## Computed distance to the site's neighbours and maximum gap near the Fermi level for a set of point defects in crystals that contain oxygen

For 9 point defects in crystals that contain oxygen, the distance to the site's neighbours and maximum gap near the Fermi level were calculated with LAK, using VASP 6.6.1. The results are gathered in the table below.

| crystal | crystal structure | defect | mean distance to neighbours (Å) | max. gap near the Fermi level (eV) |
|---|---|---|---|---|
| Mg2SiO4 | spinel | 12.5% Ga | 1.8717 | 5.842 |
| SiO2 | P3_221 | 16.7% Ga | 1.8352 | 5.563 |
| LiTaO3 | R3c | 25% Hf | 2.0768 | 4.360 |
| LuBO3 | R-3c | 25% Zn | 1.8449 | 3.851 |
| LaCuSO | Cmme | 25% Mg, +0.5% biaxial strain in the (110) plane | 2.4281 | 2.376 |
| SiSn3O8 | R-3 | Bi-doped, cell of 24 atoms | 2.2562 | 1.588 |
| ZnO | rock salt | 12.5% Y | 2.2719 | 1.392 |
| Sr3Ti2O7 | I4/mmm | 14.3% N | 2.0330 | 1.116 |
| LiNbO2 | P6_3/mmc | 25% Se | 2.6462 | 0.827 |

The distance to the site's neighbours of LiNbO2 with 25% Se, 2.6462 Å, is the largest in the table, while that of SiO2 with 16.7% Ga, 1.8352 Å, is the smallest. Crystals with a larger distance to the site's neighbours tend to have a smaller maximum gap near the Fermi level. LaCuSO with 25% Mg and Sr3Ti2O7 with 14.3% N are one example that goes against this tendency. LaCuSO with 25% Mg has the larger distance to the site's neighbours (2.4281 Å against 2.0330 Å), but its maximum gap near the Fermi level is larger: 2.376 eV against 1.116 eV.